**The surface energy, electron affinity and ionisation energy of films that contain mercury from calculation**

Below are the surface energy, electron affinity and ionisation energy of 10 films that contain mercury, obtained from PBEsol calculations in GPAW 26.7.0.

```
crystal               crystal structure    film  surface energy (J/m²)  electron affinity (eV)  ionisation energy (eV)
Mg3HgTe3S(11-20)                   P3m1  11.1 Å                    0.2                    3.86                   5.362
HgTe(10-10)                    wurtzite   4.0 Å                    0.1                    4.03                   5.039
ZnCdHgTe3(100)                     Imm2   4.5 Å                    0.2                    3.52                   5.147
Cd2HgTe2Se(11-20)                  P3m1   6.8 Å                    0.3                    4.05                   5.235
Hg2SeS(010)                          Cm   6.4 Å                    0.2                    4.45                   5.666
Na4HgP2(11-20)                     R-3m   5.0 Å                    0.3                    2.18                   2.991
Cd3Hg3TeSe2S3(10-10)               P31m   6.4 Å                    0.3                    4.22                   5.727
ZnHgSe2(100)                     Pna2_1   7.2 Å                    0.3                    4.44                   5.523
CdHgTeS(11-20)                     P3m1   6.6 Å                    0.2                    4.20                   5.585
CdHgSeS(11-20)                      R3m   8.5 Å                    0.3                    4.62                   5.636
```

Ordered by electron affinity, the crystals fall roughly into the same order of ionisation energy. The trend does not hold for CdHgSeS(11-20) relative to Cd3Hg3TeSe2S3(10-10). The electron affinity is larger for CdHgSeS(11-20) (4.62 eV) than for Cd3Hg3TeSe2S3(10-10) (4.22 eV), while the ionisation energy is lower for CdHgSeS(11-20) (5.636 eV) than for Cd3Hg3TeSe2S3(10-10) (5.727 eV). Cd3Hg3TeSe2S3(10-10) has the highest ionisation energy in the table, at 5.727 eV, and Na4HgP2(11-20) the lowest, at 2.991 eV.